Listed below are the calculated minimum direct gap and mean nearest-neighbour distance of 9 crystals that contain hafnium. All values come from PBEsol calculations carried out in VASP.

<table>
<tr><th>crystal</th><th>minimum direct gap (eV)</th><th>mean nearest-neighbour distance (Å)</th></tr>
<tr><td>Hf2Si3C5 (P3m1)</td><td>1.244</td><td>1.9521</td></tr>
<tr><td>HfGe2N4 (Cc)</td><td>1.566</td><td>1.8555</td></tr>
<tr><td>KScHf2O6 (P4/mmm)</td><td>2.123</td><td>2.1620</td></tr>
<tr><td>HfTiO4 (Pmmn)</td><td>2.247</td><td>1.9751</td></tr>
<tr><td>ZrHfPb2O6 (P4/mmm)</td><td>2.370</td><td>2.2275</td></tr>
<tr><td>KLaHf2O6 (Pmm2)</td><td>3.709</td><td>2.1730</td></tr>
<tr><td>BaHf2PbO6 (Amm2)</td><td>3.881</td><td>2.1737</td></tr>
<tr><td>ZrHf2SiO8 (I-4m2)</td><td>4.144</td><td>1.8410</td></tr>
<tr><td>Hf3GeO8 (P-43m)</td><td>4.390</td><td>1.9517</td></tr>
</table>

Of all crystals listed, ZrHfPb2O6 has the largest mean nearest-neighbour distance (2.2275 Å), while ZrHf2SiO8 has the smallest (1.8410 Å). In this set of crystals, the minimum direct gap does not follow the mean nearest-neighbour distance in any recognizable way. For HfGe2N4 and ZrHf2SiO8, the mean nearest-neighbour distance is nearly equal (1.8555 Å and 1.8410 Å), while the minimum direct gap differs markedly (1.566 eV and 4.144 eV).